r2SCAN+rVV10 calculations in the unnamed plane-wave code supply the density of states near the Fermi level and density for the 9 crystals that contain rhenium of this table.

| crystal | structure | DOS within 0.2 eV of the Fermi level (states/eV per atom) | density (g/cm³) |
|---|---|---|---|
| CoRe3 | P6_3/mmc | 0.873 | 19.12 |
| ReTeS | R3m | 0.790 | 9.12 |
| ReTe2 | P6_3/mmc | 0.713 | 9.28 |
| TaReS4 | P-6m2 | 0.637 | 7.36 |
| NbReS4 | P-6m2 | 0.570 | 6.06 |
| TaRe | Cmmm | 0.470 | 19.03 |
| CrReS6 | P4/m | 0.422 | 4.66 |
| ReMoS6 | P4/m | 0.338 | 4.83 |
| ReWS6 | P4/m | 0.334 | 5.71 |

CoRe3 has the highest density in the table (19.12 g/cm³). The lowest belongs to CrReS6 (4.66 g/cm³). Where the density of states near the Fermi level is higher, the density is usually higher as well. Compared with TaRe, ReTeS has the higher density of states near the Fermi level (0.790 states/eV per atom against 0.470 states/eV per atom) and still the lower density (9.12 g/cm³ against 19.03 g/cm³).